# Calculated surface energy, work function and mean nearest-neighbour distance for films with (0001) faces

For 13 films with (0001) faces, the surface energy, work function and mean nearest-neighbour distance were calculated with PBEsol in the unnamed plane-wave code. The results are listed in the table below.

| crystal | crystal structure | film | surface energy (J/m²) | work function (eV) | mean nearest-neighbour distance (Å) |
|---|---|---|---|---|---|
| Ti(0001) | hcp | 6.9 Å | 2.21 | 4.54 | 2.76 |
| HfSn2(0001) | P6_222 | 7.6 Å | 1.37 | 4.07 | 2.97 |
| Pt2Sn3(0001) | P6_3/mmc | 6.5 Å | 0.88 | 3.93 | 2.70 |
| Sr3MnN3(0001) | P6_3/m | 13.0 Å | 0.65 | 2.61 | 2.09 |
| Cu2Sn3(0001) | P6_3/mmc | 12.6 Å | 0.75 | 4.18 | 2.62 |
| Co(0001) | hcp | 17.9 Å | 2.54 | 5.16 | 2.41 |
| EuCd2As2(0001) | P-3m1 | 14.2 Å | 0.54 | 3.37 | 2.73 |
| LiAg3(0001) | P6_3/mmc | 11.7 Å | 0.93 | 4.19 | 2.79 |
| W4Mo(0001) | R-3m | 13.6 Å | 3.87 | 4.30 | 2.63 |
| Al4CoIr2(0001) | R-3m | 19.9 Å | 1.64 | 4.49 | 2.49 |
| MnFe2Ni9(0001) | P-3m1 | 18.2 Å | 2.44 | 5.20 | 2.45 |
| Ni(0001) | R-3m | 12.0 Å | 2.26 | 5.23 | 2.43 |
| Ga3Pt2(0001) | P-3m1 | 15.8 Å | 1.25 | 4.46 | 2.55 |

There is a general tendency for the surface energy to be higher where the work function is larger. Compare Ti(0001) (work function 4.54 eV, surface energy 2.21 J/m²) with W4Mo(0001) (work function 4.30 eV, surface energy 3.87 J/m²). The work function is larger for Ti(0001), but the surface energy is lower, contrary to the tendency. The surface energy ranges from 0.54 J/m² for EuCd2As2(0001) to 3.87 J/m² for W4Mo(0001).